For 13 point defects in crystals that contain oxygen, the table reports the distance to the site's neighbours and maximum gap near the Fermi level. These are calculated values: the unnamed code was used with PBE throughout.

| crystal | crystal structure | defect | mean distance to neighbours (Å) | max. gap near the Fermi level (eV) |
|---|---|---|---|---|
| ZnO | wurtzite | 5.56% Mg | 1.9872 | 0.872 |
| TiO2 | Fd-3m | 25% Yb | 2.0761 | 3.193 |
| MnO | R-3m | N-doped, +4.5% biaxial strain in the (0001) plane, cell of 32 atoms | 2.1475 | 0.778 |
| HfO2 | Pbca | 12.5% Zr | 2.1698 | 3.898 |
| Hf2TiSnO8 | P2 | H-doped, cell of 48 atoms | 2.1839 | 3.169 |
| Zn6CdO7 | C2/m | 7.14% N | 2.2013 | 0.241 |
| Mg2Zn3O5 | R-3m | Y-doped, cell of 40 atoms | 2.2299 | 1.693 |
| LuGaIn2O6 | R3 | N-doped, cell of 40 atoms | 2.2342 | 0.769 |
| ScTaO4 | C2/c | Ti-doped, cell of 24 atoms | 2.2727 | 3.115 |
| ZrO2 | P2_1/c | Y-doped, cell of 24 atoms | 2.2900 | 3.824 |
| Ag2O | Pn-3m | 25% F | 2.4090 | 0.467 |
| Mg4Zn3O7 | C2/m | Cl-doped, cell of 42 atoms | 2.4290 | 1.818 |
| LaHf2AgO6 | Pmn2_1 | Cl-doped, cell of 40 atoms | 2.5641 | 2.459 |

Of all crystals in the table, Cl-doped LaHf2AgO6 has the largest distance to the site's neighbours (2.5641 Å) and ZnO with 5.56% Mg the smallest (1.9872 Å). In this table, the maximum gap near the Fermi level and the distance to the site's neighbours show no clear relation to each other.